Listed here are the electron affinity and minimum direct gap of 15 films that contain tellurium, as obtained from PBEsol calculations run in VASP 6.6.1. All structures come from a preceding relaxation carried out with PBE.

```json
[
  {"crystal": "Ga4TeSe5(010)", "crystal structure": "–", "film": "12 Å, Te at the surface", "electron affinity (eV)": 4.14, "minimum direct gap (eV)": 1.2},
  {"crystal": "B2Te5(100)", "crystal structure": "I4/m", "film": "12.0 Å", "electron affinity (eV)": 4.51, "minimum direct gap (eV)": 0.7},
  {"crystal": "CdHgTeS(11-20)", "crystal structure": "R3m", "film": "8.9 Å", "electron affinity (eV)": 4.51, "minimum direct gap (eV)": 0.9},
  {"crystal": "HgTe(110)", "crystal structure": "zinc blende", "film": "11.7 Å", "electron affinity (eV)": 4.63, "minimum direct gap (eV)": 0.3},
  {"crystal": "Li2Ga2TeSe3(11-20)", "crystal structure": "–", "film": "8 Å, Te at the surface", "electron affinity (eV)": 4.49, "minimum direct gap (eV)": 1.2},
  {"crystal": "Al2TeC(11-20)", "crystal structure": "R3m", "film": "9.2 Å", "electron affinity (eV)": 4.04, "minimum direct gap (eV)": 0.6},
  {"crystal": "Zn4CdTe5(100)", "crystal structure": "I-4m2", "film": "4.4 Å", "electron affinity (eV)": 3.30, "minimum direct gap (eV)": 2.1},
  {"crystal": "CaTiTeO2(11-20)", "crystal structure": "P3m1", "film": "3.7 Å", "electron affinity (eV)": 3.17, "minimum direct gap (eV)": 1.7},
  {"crystal": "LiInTe2(110)", "crystal structure": "I-42d", "film": "13.8 Å", "electron affinity (eV)": 4.06, "minimum direct gap (eV)": 1.6},
  {"crystal": "Ge2TeS(010)", "crystal structure": "Cm", "film": "8.1 Å", "electron affinity (eV)": 4.07, "minimum direct gap (eV)": 1.1},
  {"crystal": "TeO2(010)", "crystal structure": "P2_12_12_1", "film": "7.7 Å", "electron affinity (eV)": 2.96, "minimum direct gap (eV)": 3.0},
  {"crystal": "TlAgTe(010)", "crystal structure": "Pnma", "film": "7.4 Å", "electron affinity (eV)": 3.80, "minimum direct gap (eV)": 1.0},
  {"crystal": "KScTeS(11-20)", "crystal structure": "R3m", "film": "8.1 Å", "electron affinity (eV)": 2.90, "minimum direct gap (eV)": 1.6},
  {"crystal": "TlMo3Te3(0001)", "crystal structure": "P6_3/m", "film": "9.2 Å", "electron affinity (eV)": 4.34, "minimum direct gap (eV)": 0.2},
  {"crystal": "Cd5Te2Se2S(11-20)", "crystal structure": "R3m", "film": "6.7 Å", "electron affinity (eV)": 4.16, "minimum direct gap (eV)": 1.4}
]
```

On the whole, a larger electron affinity goes together with a smaller minimum direct gap in this table. Compare Li2Ga2TeSe3(11-20) with Al2TeC(11-20). The electron affinity of Li2Ga2TeSe3(11-20) is larger (4.49 eV against 4.04 eV), while its minimum direct gap is larger (1.2 eV against 0.6 eV), contrary to the tendency. No crystal in the table exceeds the electron affinity of HgTe(110), which is 4.63 eV, and none falls below that of KScTeS(11-20), which is 2.90 eV.